### Crystals of space group P-43m: band gaps

The band gaps of 18 crystals of space group P-43m were calculated with r2SCAN in VASP and are listed below. All structures were first relaxed with PBEsol. Mean atomic mass: taken from the formula, not from the calculations.

```json
[
  {"crystal": "YGa3N4", "mean atomic mass (u)": 44.3, "band gap (eV)": 1.8},
  {"crystal": "SiGe7", "mean atomic mass (u)": 67.1, "band gap (eV)": 0.5},
  {"crystal": "Pd4SnN4", "mean atomic mass (u)": 66.7, "band gap (eV)": 0.0},
  {"crystal": "Cd4S3O", "mean atomic mass (u)": 70.2, "band gap (eV)": 0.8},
  {"crystal": "Rb4ZrSe4", "mean atomic mass (u)": 83.2, "band gap (eV)": 3.1},
  {"crystal": "Co4Mo4SiGe3", "mean atomic mass (u)": 72.1, "band gap (eV)": 0.0},
  {"crystal": "Hg4SeS3", "mean atomic mass (u)": 122.2, "band gap (eV)": 0.0},
  {"crystal": "AlB3Sb4", "mean atomic mass (u)": 68.3, "band gap (eV)": 0.0},
  {"crystal": "Ca4GeBr4", "mean atomic mass (u)": 61.4, "band gap (eV)": 0.8},
  {"crystal": "Cd4Te3S", "mean atomic mass (u)": 108.1, "band gap (eV)": 1.1},
  {"crystal": "Rb4TiSe4", "mean atomic mass (u)": 78.4, "band gap (eV)": 2.5},
  {"crystal": "Mg3Pd3As4", "mean atomic mass (u)": 69.2, "band gap (eV)": 0.0},
  {"crystal": "TaCu3Te4", "mean atomic mass (u)": 110.2, "band gap (eV)": 1.2},
  {"crystal": "Ga4Sb3P", "mean atomic mass (u)": 84.4, "band gap (eV)": 0.2},
  {"crystal": "SiSn3C4", "mean atomic mass (u)": 54.0, "band gap (eV)": 2.0},
  {"crystal": "Na5Li3Te4", "mean atomic mass (u)": 53.8, "band gap (eV)": 3.0},
  {"crystal": "Rb4HfSe4", "mean atomic mass (u)": 92.9, "band gap (eV)": 3.2},
  {"crystal": "Na3Li5O4", "mean atomic mass (u)": 14.0, "band gap (eV)": 4.2}
]
```

There is no clear relation between the band gap and the mean atomic mass of these crystals. Of the crystals, 3 contain rubidium. Their mean band gap is 2.9 eV, against 1.0 eV for the others.